The table lists the calculated transverse speed of sound, formation energy, elastic constant C44 and Grüneisen parameter of 6 crystals of space group I4/mmm, obtained at the PBEsol level with Quantum ESPRESSO.

<table>
<tr><th>crystal</th><th>transverse speed of sound (km/s)</th><th>formation energy (eV/atom)</th><th>C44 (GPa)</th><th>Grüneisen parameter at 300 K</th></tr>
<tr><td>TiAl3</td><td>5.187</td><td>-0.421</td><td>98.22</td><td>1.5</td></tr>
<tr><td>Hf2Hg</td><td>1.839</td><td>-0.204</td><td>99.87</td><td>1.6</td></tr>
<tr><td>HfTi2C3</td><td>4.806</td><td>-0.898</td><td>165.78</td><td>1.6</td></tr>
<tr><td>ScCu2Si2</td><td>3.713</td><td>-0.562</td><td>88.29</td><td>1.7</td></tr>
<tr><td>HfTi2N3</td><td>4.599</td><td>-1.934</td><td>146.16</td><td>1.7</td></tr>
<tr><td>BaO2</td><td>2.609</td><td>-1.964</td><td>28.95</td><td>2.9</td></tr>
</table>

The formation energy ranged from -1.964 eV/atom for BaO2 to -0.204 eV/atom for Hf2Hg. Crystals with a higher formation energy mostly had a smaller Grüneisen parameter. One exception was Hf2Hg compared with TiAl3. Its formation energy was higher, at -0.204 eV/atom versus -0.421 eV/atom, but its Grüneisen parameter, at 1.6, was larger than the 1.5 of TiAl3. Similar formation energies did not mean similar Grüneisen parameters: HfTi2N3 and BaO2 had -1.934 eV/atom and -1.964 eV/atom, but 1.7 and 2.9.